**Calculated elastic constant C33, mean nearest-neighbour distance and maximum zone-centre phonon frequency without LO shift of crystals of four elements**

The table below gives the elastic constant C33, mean nearest-neighbour distance and maximum zone-centre phonon frequency without LO shift of 9 crystals of four elements, calculated with PET-OMat-S in UPET.

| crystal | C33 (GPa) | mean nearest-neighbour distance (Å) | max. phonon at Γ, no LO shift (cm⁻¹) |
|---|---|---|---|
| AlGa4P4N (R3m) | 190 | 2.250 | 563.39 |
| Mg3Hg3Te5Se (P3m1) | 59 | 2.802 | 252.68 |
| Ti2Pt2SiGe (P-4m2) | 214 | 2.564 | 329.09 |
| KGdIr2Se6 (P4/mmm) | 141 | 2.658 | 303.68 |
| ZrTa2Nb2N5 (R3m) | 318 | 2.213 | 525.12 |
| Co3PdSi3Ge (R3) | 297 | 2.356 | 381.65 |
| SrNiCO2 (P4/mmm) | 279 | 2.100 | 581.08 |
| Mn6AlCuC2 (P4/mmm) | 249 | 2.063 | 718.05 |
| Al2Ga2InSb5 (R3m) | 89 | 2.709 | 309.97 |

Of the crystals in the table, ZrTa2Nb2N5 has the highest elastic constant C33, at 318 GPa, and Mg3Hg3Te5Se has the lowest elastic constant C33, at 59 GPa. Crystals with a higher elastic constant C33 tend, on the whole, to have a smaller mean nearest-neighbour distance. This does not hold for ZrTa2Nb2N5 and Mn6AlCuC2. The elastic constant C33 of ZrTa2Nb2N5 is higher, at 318 GPa against 249 GPa, but its mean nearest-neighbour distance is larger, at 2.213 Å against 2.063 Å.